The table lists density of states near the Fermi level, change in volume per atom and distance to the site's neighbours for 10 point defects in crystals that contain copper. All values were calculated with r2SCAN in the unnamed code.

\begin{tabular}{lrrrrr}
\hline
crystal & crystal structure & defect & DOS within 0.4 eV of the Fermi level (states/eV per atom) & change in volume (\%) & mean distance to neighbours (Å) \\
\hline
CaCuO2 & P4/mmm & Cl-doped, cell of 32 atoms & 0.16 & 4.4 & 2.1202 \\
Mg6CuSb & Amm2 & 8.33\% In & 0.31 & 0.0 & 3.1178 \\
CdCu2SnTe2Se2 & Fmm2 & Cl-doped, cell of 32 atoms & 0.33 & -1.1 & 2.6812 \\
GaCuS2 & Cm & 11.1\% Mg, −1\% biaxial strain in the (10-10) plane & 0.13 & 1.9 & 2.4186 \\
Cu2Sb & P4/nmm & Ge-doped, cell of 24 atoms & 0.29 & -1.9 & 2.6522 \\
Ca2CuO3 & Immm & Li-doped, cell of 30 atoms & 0.11 & -0.7 & 1.9647 \\
Ni3Cu2AgSn2 & Cmmm & 12.5\% Zn & 0.45 & 0.7 & 2.6790 \\
CuAsS & Pnma & Br-doped, cell of 24 atoms & 0.18 & 2.9 & 2.6337 \\
Al2Cu & I4/mcm & 6.25\% Nb & 0.35 & 2.2 & 2.6418 \\
Ti2Cu & I4/mmm & 11.1\% Ni & 0.65 & -0.6 & 2.7518 \\
\hline
\end{tabular}

The largest distance to the site's neighbours is that of Mg6CuSb with 8.33% In, at 3.1178 Å. The smallest distance to the site's neighbours is that of Li-doped Ca2CuO3, at 1.9647 Å. The distance to the site's neighbours follows the density of states near the Fermi level in most cases. A higher density of states near the Fermi level tends to mean a larger distance to the site's neighbours. Ni3Cu2AgSn2 with 12.5% Zn goes against this: its density of states near the Fermi level is higher than that of Mg6CuSb with 8.33% In (0.45 states/eV per atom against 0.31 states/eV per atom), yet its distance to the site's neighbours is smaller (2.6790 Å against 3.1178 Å).